### Crystals of space group R3m: density and Fermi velocity

Below are 10 crystals of space group R3m, each with its density and Fermi velocity as calculated with PBE in CP2K 2026.2.

| crystal | density (g/cm³) | mean Fermi velocity (×10⁵ m/s) |
|---|---|---|
| ZrHfCN | 10.0 | 8.50 |
| LuYBiSb | 8.2 | 7.13 |
| Hf2CN | 10.5 | 5.27 |
| HfMoCN | 11.1 | 5.26 |
| HfTiNO | 9.8 | 5.03 |
| NbWSiC | 9.6 | 3.95 |
| In2CO | 6.2 | 3.70 |
| WSiC2 | 8.4 | 3.38 |
| ZnCoTeO | 6.5 | 2.12 |
| YAuTe2 | 6.2 | 2.00 |

Crystals with a higher Fermi velocity mostly have a higher density too. Compare LuYBiSb and HfTiNO. The Fermi velocity of LuYBiSb is higher, 7.13 ×10⁵ m/s against 5.03 ×10⁵ m/s, but its density is lower: 8.2 g/cm³ against 9.8 g/cm³.

Compare ZrHfCN with HfMoCN as well. The Fermi velocity is higher for ZrHfCN (8.50 ×10⁵ m/s) than for HfMoCN (5.26 ×10⁵ m/s), and still the density of ZrHfCN is lower: 10.0 g/cm³ against 11.1 g/cm³. The 4 crystals that contain hafnium have a mean density of 10.3 g/cm³. The others average 7.5 g/cm³. PBE tends to give slightly larger volumes than measured. The densities are then slightly too low.